## Films that contain indium: ionisation energy and band gap

Below are the ionisation energy and band gap of 10 films that contain indium. All values come from HSE03 calculations run in VASP. All calculations start from structures relaxed with r2SCAN.

```
crystal           crystal structure    film  ionisation energy (eV)  band gap (eV)
Al3GaInP5(11-20)                R3m   5.9 Å                   5.878           1.04
AlGaIn3P5(11-20)                R3m   6.1 Å                   5.698           1.12
CuInS2(110)                   I-42d   7.8 Å                   5.684           1.55
Al2In3As5(11-20)                R3m   4.2 Å                   5.656           2.21
In5Sb3P2(100)                  Imm2   4.4 Å                   5.337           1.84
Ga2InAs3(010)                  Imm2  18.7 Å                   5.155           1.13
Al2InSb3(010)                  Imm2  13.3 Å                   5.023           1.03
InSb(110)               zinc blende   6.9 Å                   4.868           0.61
GaIn2Sb3(010)                  Imm2   6.8 Å                   4.760           0.46
Sc3InN4(100)                 I4/mmm   4.5 Å                   4.309           2.04
```

Of all the crystals listed, Al3GaInP5(11-20) has the highest ionisation energy at 5.878 eV, while Sc3InN4(100) has the lowest at 4.309 eV. For this set of crystals, knowing the band gap tells us little about the ionisation energy.